## Table of minimum direct gap and effective electron mass for crystals that contain tin

Below, the minimum direct gap and effective electron mass are listed for 9 crystals that contain tin. These values were obtained from calculations with revPBE in SIESTA. All structures used here had first been relaxed with PBE.

```
crystal     structure  minimum direct gap (eV)  electron mass (mₑ)
SrCaTiSnO6        I-4                     2.80                0.64
BaCaTiSnO6        I-4                     2.65                0.63
Si7SnC8          P3m1                     2.64                0.38
CaTiSnPbO6        I-4                     2.44                0.58
Ba2TiSnO6        Pmm2                     2.05                0.34
MgZnSn2O6          R3                     2.04                0.23
TiSnPb2O6        Pmm2                     1.77                0.58
Sn2CO6           C222                     1.60                0.41
SnC              P3m1                     0.89                0.08
```

The effective electron mass and the minimum direct gap broadly rise together: the crystals with a larger effective electron mass mostly have a larger minimum direct gap. An exception is seen with TiSnPb2O6 and Si7SnC8: TiSnPb2O6 has the larger effective electron mass (0.58 mₑ against 0.38 mₑ), yet its minimum direct gap (1.77 eV) is smaller than that of Si7SnC8 (2.64 eV). Another case of this kind is given by Sn2CO6 and Ba2TiSnO6. The effective electron mass of Sn2CO6 is larger, at 0.41 mₑ against 0.34 mₑ, but the minimum direct gap of Sn2CO6 is smaller, with 1.60 eV compared with 2.05 eV for Ba2TiSnO6.